The table below lists the calculated densities of 21 crystals of the WC type, obtained with r2SCAN in VASP. The mean atomic mass is not a calculated result: it follows directly from the formula.

| crystal | density (g/cm³) | mean atomic mass (u) |
|---|---|---|
| ZrC | 6.3 | 52 |
| NiTc | 10.4 | 78 |
| WC | 15.5 | 98 |
| SiSe | 4.4 | 54 |
| CuPb | 10.4 | 135 |
| MoSn | 9.5 | 107 |
| CrN | 6.8 | 33 |
| KPt | 9.6 | 117 |
| NiO | 6.8 | 37 |
| TiAu | 11.7 | 122 |
| PtSe | 12.1 | 137 |
| AgAu | 14.5 | 152 |
| TiAl | 3.8 | 37 |
| CaI | 4.1 | 83 |
| LaC | 6.4 | 75 |
| AgRh | 11.3 | 105 |
| BiP | 8.0 | 120 |
| TaN | 15.0 | 97 |
| HgSb | 9.4 | 161 |
| PdTe | 8.6 | 117 |
| MgO | 3.5 | 20 |

Reading down the column, WC has the highest density, 15.5 g/cm³, and MgO the lowest, 3.5 g/cm³. Mean atomic mass and density tend to move together here, a higher mean atomic mass mostly coming with a higher density.

Compare HgSb with WC. With 161 u against 98 u, HgSb has the higher mean atomic mass, and still its density is lower: 9.4 g/cm³ against 15.5 g/cm³. Although its atoms are heavier, HgSb is the less dense of the two. The reason is that they take up more room: the volume per atom is 28.43 Å³ for HgSb against 10.46 Å³ for WC, and density is the mean atomic mass divided by the volume per atom.